Using the unnamed code with r2SCAN, the maximum gap near the Fermi level, substitution energy and distance to the site's neighbours were computed for 10 tin-doped crystals. The table below summarises the results.

| crystal | crystal structure | defect | max. gap near the Fermi level (eV) | substitution energy (eV) | mean distance to neighbours (Å) |
|---|---|---|---|---|---|
| Li2PNO2 | Cmc2_1 | Sn-doped, cell of 36 atoms | 4.23 | 6.5 | 1.97 |
| ScAlIn2O6 | R3 | Sn-doped, cell of 40 atoms | 2.95 | 5.3 | 2.09 |
| LiNbO3 | R3c | Sn-doped, cell of 40 atoms | 1.97 | 5.1 | 2.40 |
| Al3GaO6 | R3 | Sn-doped, cell of 40 atoms | 3.79 | 4.0 | 2.18 |
| YSc3Al2N6 | C2 | Sn-doped, cell of 36 atoms | 1.27 | 3.6 | 2.24 |
| MgGa2O4 | Imma | Sn-doped, cell of 56 atoms | 2.86 | 2.8 | 2.04 |
| MgGeN2 | Pna2_1 | Sn-doped, cell of 32 atoms | 3.02 | 1.2 | 2.04 |
| Cu2O | Pn-3m | Sn-doped, cell of 24 atoms | 0.58 | 0.8 | 2.28 |
| Na3SbSeS3 | R3m | Sn-doped, cell of 32 atoms | 2.07 | 0.5 | 2.43 |
| Cs3Sb2Br9 | P-3m1 | Sn-doped, cell of 28 atoms | 1.45 | -0.1 | 2.78 |

The maximum gap near the Fermi level ranged from 0.58 eV for Sn-doped Cu2O to 4.23 eV for Sn-doped Li2PNO2. A smaller distance to the site's neighbours was usually found in the crystals whose maximum gap near the Fermi level was larger. This tendency did not hold for Sn-doped Na3SbSeS3 and Sn-doped YSc3Al2N6. Although Sn-doped Na3SbSeS3 had the larger maximum gap near the Fermi level (2.07 eV against 1.27 eV), its distance to the site's neighbours of 2.43 Å was larger than the 2.24 Å of Sn-doped YSc3Al2N6. Sn-doped Al3GaO6 and Sn-doped MgGa2O4 formed another exception. Even though Sn-doped Al3GaO6 showed a larger maximum gap near the Fermi level than Sn-doped MgGa2O4 (3.79 eV and 2.86 eV), the distance to the site's neighbours calculated for Sn-doped Al3GaO6, 2.18 Å, was larger than the 2.04 Å calculated for Sn-doped MgGa2O4.

The defects considered here were neutral. Their energies were calculated for atoms exchanged with the pure elements.